For 14 films that contain molybdenum, the density of states near the Fermi level and work function were calculated with r2SCAN, using VASP 6.6.1, and the results are collected in the following table. All structures used here had been relaxed beforehand, with PBE.

| crystal | crystal structure | film | DOS within 0.2 eV of the Fermi level (states/eV per atom) | work function (eV) |
|---|---|---|---|---|
| TiNb2MoN4(11-20) | P-6m2 | 4.4 Å | 0.5 | 3.458 |
| NbMoCN(11-20) | P3m1 | 7.3 Å | 0.4 | 3.671 |
| Mo2N(11-20) | R-3m | 5.8 Å | 0.7 | 4.005 |
| NiMo(001) | – | 11 Å, Mo at the surface | 1.5 | 4.201 |
| WMoSi2Ge2(110) | P4mm | 7.0 Å | 0.7 | 4.349 |
| W3Mo2(100) | C2/m | 13.0 Å | 0.7 | 4.381 |
| Ta7Mo2B6(100) | – | 9 Å, Mo at the surface | 0.5 | 4.411 |
| Al5Mo(10-10) | P6_322 | 4.3 Å | 0.6 | 4.477 |
| VMoGe4(010) | P2_1/m | 6.9 Å | 0.6 | 4.589 |
| MoSi(001) | P2_13 | 4.9 Å | 0.5 | 4.675 |
| TaMo(110) | – | 9 Å, Ta at the surface | 0.6 | 4.858 |
| WMo(110) | – | 9 Å, W at the surface | 0.7 | 4.912 |
| W2MoSi6(001) | Immm | 4.8 Å | 0.9 | 5.082 |
| Co2MoB4(100) | Immm | 7.6 Å | 0.5 | 5.237 |

No clear relation between the work function and the density of states near the Fermi level can be seen in this table. The table may be divided into the 3 crystals that contain nitrogen and the others. The mean work function is 3.711 eV in the first group and 4.652 eV in the second.